The maximum zone-centre phonon frequency without LO shift and bulk modulus shown below for 17 crystals that contain magnesium were calculated with PET-MAD-S 1.6+D3(BJ), with every run done in UPET.

```
crystal      structure  max. phonon at Γ, no LO shift (cm⁻¹)  bulk modulus (GPa)
MgZnCl4           C2/m                                328.51               25.11
MgZnCl4           P2/m                                334.24               27.83
Ca2Mg4Bi3Sb         Cm                                274.57               37.16
Mg4HgTe5          Imm2                                282.64               37.29
Mg5Hg2Te6Se       Imm2                                294.36               39.58
Mg6Te4SeS         C222                                328.97               41.42
MgCd4Te3Se2        R3m                                307.65               42.25
MgHgTeSe           R3m                                255.05               43.36
MgScSe2I         I-4m2                                295.38               45.23
Mg3HgSe2S2        Pmm2                                370.10               53.36
Mg5Se2S3           R3m                                404.42               54.65
MgZnSe2           P3m1                                301.82               54.78
MgZnHgS3          P3m1                                412.15               63.89
Mg2Zn3SeS4         R3m                                413.18               66.71
Rb2MgZnF6       P4/mmm                                432.80               80.10
Mg2GeSnN4           Pc                                739.72              141.96
Mg2SiGeN4           Pc                                892.42              168.53
```

There is a general trend for the bulk modulus and the maximum zone-centre phonon frequency without LO shift to rise together, although it does not hold for every crystal. The trend has exceptions. MgHgTeSe has a higher bulk modulus than MgZnCl4 (C2/m) (43.36 GPa against 25.11 GPa), yet its maximum zone-centre phonon frequency without LO shift, 255.05 cm⁻¹, is lower than that of MgZnCl4 (C2/m), 328.51 cm⁻¹. Of all the crystals in the table, Mg2SiGeN4 has the highest bulk modulus (168.53 GPa) and MgZnCl4 (C2/m) has the lowest bulk modulus (25.11 GPa).